## Calculated shear modulus and elastic constant C13 of crystals that contain gallium

The following entries cover 16 crystals that contain gallium. Their shear modulus and elastic constant C13 are calculated values, obtained with MACE-MPA-0 in MACE 0.3.16.

| crystal | structure | shear modulus (GPa) | C13 (GPa) |
|---|---|---|---|
| TaNbGa2Fe4 | R-3m | 100.21 | 129 |
| AlGa2Bi3 | I-4m2 | 17.74 | 37 |
| VGaO3 | R3c | 67.91 | 126 |
| YAlGaInO6 | R3 | 75.75 | 74 |
| Al3GaS6 | R3 | 39.44 | 53 |
| Zn4Al7Ga | R3m | 23.08 | 40 |
| AlGaIn2S6 | P-6m2 | 30.60 | 47 |
| AlGa2SbAs2 | P3m1 | 26.89 | 31 |
| Ga4GeSb2Te | I-42m | 23.49 | 38 |
| RbGaSiO4 | P6_3 | 35.01 | 33 |
| GaAlN2 | R-3m | 129.53 | 83 |
| Ga5As4P | R3m | 36.45 | 37 |
| Al2GaCo2 | P3m1 | 69.69 | 77 |
| Cs2GaAuI6 | P4/mmm | 7.92 | 12 |
| Al2Ga3InN6 | P3m1 | 90.78 | 71 |
| Ga2Fe3Mo3C2 | P-4m2 | 96.11 | 146 |

There is a general tendency for the shear modulus to be higher in crystals with a higher elastic constant C13. The tendency does not hold for Zn4Al7Ga and RbGaSiO4. With an elastic constant C13 of 40 GPa, Zn4Al7Ga exceeds RbGaSiO4 (33 GPa), while its shear modulus of 23.08 GPa is lower than the 35.01 GPa of RbGaSiO4. In this table the highest elastic constant C13 belongs to Ga2Fe3Mo3C2 (146 GPa) and the lowest to Cs2GaAuI6 (12 GPa).